The table lists maximum zone-centre phonon frequency without LO shift, volume per atom and density for 12 crystals of four elements. All values were calculated with PBEsol in VASP.

| crystal | structure | max. phonon at Γ, no LO shift (cm⁻¹) | volume per atom (Å³) | density (g/cm³) |
|---|---|---|---|---|
| GaInAsP | Pmm2 | 318.5 | 23.953 | 5.03 |
| GaB2PN2 | I-4m2 | 925.9 | 9.540 | 4.36 |
| Ga3InAs2N2 | P3m1 | 595.4 | 17.626 | 5.91 |
| CaLiGaAs2 | P3m1 | 380.6 | 20.848 | 4.25 |
| Al4Bi2SbP | Pmm2 | 360.8 | 27.974 | 5.04 |
| CsLaTa2O6 | Fm-3m | 753.0 | 13.397 | 9.04 |
| TiVCN | P4/mmm | 646.3 | 9.101 | 5.69 |
| Sr2HfTiO6 | P4mm | 824.8 | 12.876 | 6.42 |
| ZrHf2TiO8 | P-42m | 731.9 | 10.594 | 8.15 |
| Al2Ga2InP5 | R3m | 459.8 | 21.261 | 3.62 |
| SrCaPCl | P4/mmm | 251.1 | 26.172 | 3.08 |
| La2ZnSiO6 | P4/mmm | 891.0 | 11.152 | 6.96 |

The volume per atom is largest for Al4Bi2SbP (27.974 Å³). It is smallest for TiVCN (9.101 Å³). The volume per atom and the maximum zone-centre phonon frequency without LO shift tend to move in opposite directions in this table. One exception is Sr2HfTiO6. Its volume per atom of 12.876 Å³ exceeds the 9.101 Å³ of TiVCN. Its maximum zone-centre phonon frequency without LO shift, 824.8 cm⁻¹, is nevertheless higher than the 646.3 cm⁻¹ of TiVCN. The 3 crystals that contain titanium have a mean volume per atom of 10.857 Å³. For the others the mean is 19.103 Å³.